# Debye temperature and elastic constant C11 computed for crystals that contain selenium

The table below gives the Debye temperature and elastic constant C11 of 9 crystals that contain selenium. All values come from PET-OMAD-S calculations carried out in UPET.

| crystal | elastic Debye temperature (K) | C11 (GPa) |
|---|---|---|
| ZnHgSnSe4 (I-4) | 180 | 39.89 |
| CsLaSe2 (R-3m) | 170 | 50.67 |
| Mg2SeS (R3m) | 268 | 73.50 |
| ZnHgSe2 (P3m1) | 189 | 77.57 |
| ZnCd2TeSe2 (P3m1) | 190 | 78.06 |
| In2AgAsSe2 (I-4m2) | 192 | 80.34 |
| Ge4Te3Se (R3m) | 228 | 82.36 |
| Sc2Se3 (R-3c) | 298 | 98.87 |
| Ni3Se2 (R32) | 356 | 204.40 |

On the whole, the Debye temperature grows with the elastic constant C11, although the trend admits exceptions. ZnCd2TeSe2 and Mg2SeS depart from the trend. With an elastic constant C11 of 78.06 GPa, ZnCd2TeSe2 exceeds Mg2SeS (73.50 GPa), yet the Debye temperature of ZnCd2TeSe2, 190 K, is lower than that of Mg2SeS, 268 K. The Debye temperature spans a range from 170 K for CsLaSe2 to 356 K for Ni3Se2.